Crystals that contain oxygen: mean nearest-neighbour distance and maximum zone-centre phonon frequency without LO shift

We consider 11 crystals that contain oxygen. Their mean nearest-neighbour distance and maximum zone-centre phonon frequency without LO shift, given in the table, are results of SevenNet-l3i5 calculations carried out in SevenNet 0.13.0.

```
crystal,mean nearest-neighbour distance (Å),"max. phonon at Γ, no LO shift (cm⁻¹)"
SmO (rock salt),2.4825,278.5
HgBiO2 (P6_3/mmc),2.4031,389.8
In2Pb3O5F2 (I4/mmm),2.2985,601.0
SrCePdO4 (I4mm),2.1318,644.6
KLuIrO4 (I4mm),2.0798,667.4
NaLaSn2O6 (I-42m),2.1664,719.0
ZrSnPb2O6 (I4mm),2.1712,745.4
LiTa2AgO6 (R3),2.0163,885.6
CdSi2SnO6 (C2/c),1.7694,968.8
W3SeO12 (Pmm2),1.8257,1022.7
Al2PbB2O7 (R32),1.5616,1226.4
```

In most cases, the crystals whose mean nearest-neighbour distance is larger are those whose maximum zone-centre phonon frequency without LO shift is lower. Consider, as a counterexample, ZrSnPb2O6 and SrCePdO4. The mean nearest-neighbour distance is 2.1712 Å for ZrSnPb2O6 and 2.1318 Å for SrCePdO4, whereas the maximum zone-centre phonon frequency without LO shift is 745.4 cm⁻¹ and 644.6 cm⁻¹, so the maximum zone-centre phonon frequency without LO shift of ZrSnPb2O6 is higher despite its larger mean nearest-neighbour distance. The highest maximum zone-centre phonon frequency without LO shift in the table belongs to Al2PbB2O7 (1226.4 cm⁻¹), the lowest to SmO (278.5 cm⁻¹).

Calculations such as these cannot tell us whether every crystal listed can actually be made, and some are known only on paper.